**Survey of density of states near the Fermi level and mean nearest-neighbour distance across films that contain nickel**

Listed below are the density of states near the Fermi level and mean nearest-neighbour distance of 8 films that contain nickel, as obtained from calculations at the PW91 level with SIESTA 5.4.2.

```
crystal         crystal structure                    film  DOS within 0.2 eV of the Fermi level (states/eV per atom)  mean nearest-neighbour distance (Å)
NiAs(11-20)                     –  7 Å, Ni at the surface                                                       0.64                               2.3583
NiIrGe2(010)               P2_1/m                   3.6 Å                                                       0.66                               2.3948
SrNi2GeAs(101)                  –  8 Å, Ge at the surface                                                       0.49                               2.4551
SrNi2As2(101)                   –  8 Å, As at the surface                                                       0.71                               2.4657
Co2NiIr(110)                 Pmmm                   6.3 Å                                                       1.42                               2.4876
SrNi2SbAs(101)                  –  8 Å, Sb at the surface                                                       0.82                               2.5044
Al2Ni5Ru3(110)                  –  9 Å, Al at the surface                                                       1.05                               2.5514
NiW(101)                   P4/mmm                  10.8 Å                                                       0.84                               2.6051
```

A positive relation between mean nearest-neighbour distance and density of states near the Fermi level is apparent. Crystals whose mean nearest-neighbour distance is larger generally have a higher density of states near the Fermi level, though not in every case. One departure from the trend concerns NiW(101) and Co2NiIr(110). With 2.6051 Å against 2.4876 Å, NiW(101) has the larger mean nearest-neighbour distance, but its density of states near the Fermi level (0.84 states/eV per atom) is lower than that of Co2NiIr(110) (1.42 states/eV per atom). Taking separately the 4 crystals that contain arsenic, one finds a mean density of states near the Fermi level of 0.67 states/eV per atom for them and of 0.99 states/eV per atom for the rest.